Table of computed elastic constant C12, density and elastic constant C11 for elemental crystals

Below we give the elastic constant C12, density and elastic constant C11 for 13 elemental crystals, as calculated with optB88-vdW in SIESTA.

```
crystal  structure  C12 (GPa)  density (g/cm³)  C11 (GPa)
Li             bcc      13.85              0.6      14.90
Li             fcc      13.08              0.6      15.34
Na             bcc       8.42              1.1      12.45
Mg             fcc      26.01              1.8      44.13
Al             fcc      51.16              2.7      91.92
C          diamond     121.59              3.4    1017.85
Te          P3_121      16.82              6.2      66.35
La             fcc      23.28              6.4      40.57
Pm             fcc      34.67              7.3      59.35
Ni             fcc     188.73              9.1     299.85
Ru             fcc     225.31             12.0     462.35
Au             bcc     163.43             18.3     160.01
Ir             fcc     233.59             21.8     525.54
```

A higher elastic constant C12 mostly goes with a higher density in this set. One exception is Al: its elastic constant C12 is higher than that of La (51.16 GPa against 23.28 GPa), yet its density is lower (2.7 g/cm³ against 6.4 g/cm³). Mg and Te form another exception. Mg has the higher elastic constant C12 (26.01 GPa versus 16.82 GPa), yet its density is lower (1.8 g/cm³ versus 6.2 g/cm³).